The minimum direct gaps of crystals that contain oxygen, calculated

For 13 crystals that contain oxygen, the table shows minimum direct gaps. These are results of r2SCANh calculations run in VASP 6.6.1. Geometries come from an earlier relaxation with PBE. The column of mean atomic mass needs no calculation, only the formula.

| crystal | mean atomic mass (u) | minimum direct gap (eV) |
|---|---|---|
| TiSiO4 (P2) | 23.32 | 5.21 |
| TiSiO4 (P6_3mc) | 23.32 | 5.36 |
| GeCO4 (Cc) | 24.77 | 5.24 |
| Si2GeO6 (C222) | 24.98 | 5.96 |
| SiGeO4 (Fmmm) | 27.45 | 5.31 |
| ZrSiO4 (Cmmm) | 30.55 | 2.82 |
| Ti2ZnGeO6 (R3) | 32.97 | 2.86 |
| Al3BiO6 (R3) | 38.59 | 3.92 |
| Cu2O (Pn-3m) | 47.70 | 1.56 |
| Sr2HfTiO6 (I4/m) | 49.76 | 3.97 |
| ZrHf2GeO8 (Amm2) | 54.07 | 3.81 |
| LuInO3 (R32) | 67.56 | 3.79 |
| Sr4Bi2O (I4/mmm) | 112.06 | 1.90 |

Broadly, as the minimum direct gap rises here, the mean atomic mass falls. Not every pair follows the tendency. Sr2HfTiO6 has a larger minimum direct gap than ZrSiO4 (3.97 eV and 2.82 eV), but its mean atomic mass is higher (49.76 u and 30.55 u). LuInO3 is another exception. It has the larger minimum direct gap (3.79 eV against 1.56 eV for Cu2O), yet its mean atomic mass is higher, at 67.56 u against 47.70 u. At the top of the range in minimum direct gap stands Si2GeO6, with 5.96 eV. At the bottom stands Cu2O, with 1.56 eV. Among the crystals, the 5 that contain silicon average 4.93 eV in minimum direct gap. The others average 3.38 eV.

Not all of these crystals need be possible to make. Some of them exist only on paper, and calculations like these cannot tell which.